Below are the maximum atomic spin moment and density of states near the Fermi level of 6 point defects in crystals that contain iron, each calculated with revPBE using SIESTA. Structures had been relaxed with PBEsol prior to these runs.

```
crystal     crystal structure                                           defect  max. spin moment of an atom (μB)  DOS within 0.4 eV of the Fermi level (states/eV per atom)
Cr2FeO4                spinel                     Cr vacancy, cell of 27 atoms                             3.644                                                       0.24
Sr3Fe2CuO6             P4/mmm                 O interstitial, cell of 49 atoms                             3.434                                                       0.34
TaMnFe4                P6_3mc                                           25% Hf                             3.238                                                       0.97
FeNi3                  P4/mmm  25% Ga, +2.4% biaxial strain in the (001) plane                             2.798                                                       0.78
LuFe2             cubic Laves                                           25% Ta                             1.845                                                       0.73
Mn3Fe3Si2               P-6m2                                         16.7% Ga                             1.614                                                       0.98
```

As a rule, the maximum atomic spin moment is smaller where the density of states near the Fermi level is higher, with some exceptions. I note an exception in TaMnFe4 with 25% Hf and LuFe2 with 25% Ta. The density of states near the Fermi level is 0.97 states/eV per atom for TaMnFe4 with 25% Hf and 0.73 states/eV per atom for LuFe2 with 25% Ta, and the maximum atomic spin moment is 3.238 μB and 1.845 μB, so the maximum atomic spin moment of TaMnFe4 with 25% Hf is larger.